**Calculated formation energy and band gap for crystals of space group Cc**

For 11 crystals of space group Cc, formation energy and band gap were calculated with PBE, using Quantum ESPRESSO 7.5. The table gives the results. Usually, PBE gives band gaps smaller than those measured.

```
crystal      formation energy (eV/atom)  band gap (eV)
YMg2VO6                           −2.69            2.2
NbGaBi                             0.00            0.0
Sr2Hf2Pb2Bi                       −0.24            0.0
LiAsSe2                           −0.56            0.7
ZrHf3N2                           −1.23            0.0
YScAlN3                           −1.51            2.3
In4AsP3                           −0.23            0.2
TaSbO5                            −2.01            2.1
NbInBi                             0.04            0.0
Ga3AsP2                           −0.40            1.1
NbAlBi                             0.06            0.0
```

As a rule, where the formation energy is higher, the band gap is smaller. In4AsP3 and ZrHf3N2 go against this. In4AsP3 has the higher formation energy (−0.23 eV/atom against −1.23 eV/atom), yet its band gap is larger: 0.2 eV against 0.0 eV.